Calculations with PBEsol in VASP were carried out for 9 crystals of space group R-3m, and the resulting longitudinal speed of sound and density of states near the Fermi level are collected in the table.

```
crystal   longitudinal speed of sound (km/s)  DOS within 0.2 eV of the Fermi level (states/eV per atom)
Al2PN                                   7.89                                                        0.2
Ta2WB6                                  6.69                                                        0.4
AlSbN2                                  6.49                                                        0.2
Sc2AsS                                  6.45                                                        0.4
TiMo3                                   6.17                                                        0.8
Li2GaNi3                                5.61                                                        0.6
GaAlAs2                                 4.48                                                        0.5
In2SbP                                  3.79                                                        0.5
YHg                                     3.22                                                        0.9
```

Of the crystals listed, 3 contain aluminium. Their mean density of states near the Fermi level is 0.3 states/eV per atom, against 0.6 states/eV per atom for the remainder. Longitudinal speed of sound and density of states near the Fermi level run roughly against each other: the crystals with a higher longitudinal speed of sound mostly have a lower density of states near the Fermi level. An exception is found for TiMo3 and In2SbP: TiMo3 has the higher longitudinal speed of sound of the two (6.17 km/s against 3.79 km/s), yet its density of states near the Fermi level is higher (0.8 states/eV per atom against 0.5 states/eV per atom).